The table below lists the minimum direct gap, mean nearest-neighbour distance, formation energy and density of 9 crystals of three elements, as calculated with PBEsol in VASP 6.6.1.

| crystal | structure | minimum direct gap (eV) | mean nearest-neighbour distance (Å) | formation energy (eV/atom) | density (g/cm³) |
|---|---|---|---|---|---|
| ZrHf4O10 | C2/m | 3.639 | 2.1693 | −3.60 | 10.078 |
| WMoO6 | Cmm2 | 1.040 | 1.7823 | −2.11 | 5.587 |
| Na2MgCl4 | Pbam | 4.936 | 2.5715 | −1.87 | 2.300 |
| BaCa2P2 | Cmc2_1 | 0.916 | 2.9227 | −1.10 | 3.267 |
| Li3Cu5O4 | C2 | 1.434 | 1.8194 | −0.93 | 4.512 |
| BeSnS2 | P3m1 | 0.667 | 2.2671 | −0.58 | 3.682 |
| BePbS2 | P3m1 | 0.795 | 2.2896 | −0.55 | 5.305 |
| ZnPbTe2 | R3m | 1.421 | 2.7467 | −0.21 | 6.154 |
| NbTlC2 | P6_3mc | 0.452 | 2.0814 | 0.91 | 8.258 |

Among the crystals in the table, Na2MgCl4 has the largest minimum direct gap, at 4.936 eV, while NbTlC2 has the smallest, at 0.452 eV. As a rule, those crystals whose formation energy is higher have a minimum direct gap that is smaller. Not every crystal fits. Li3Cu5O4 has a higher formation energy than WMoO6 (−0.93 eV/atom against −2.11 eV/atom), but a larger minimum direct gap (1.434 eV against 1.040 eV).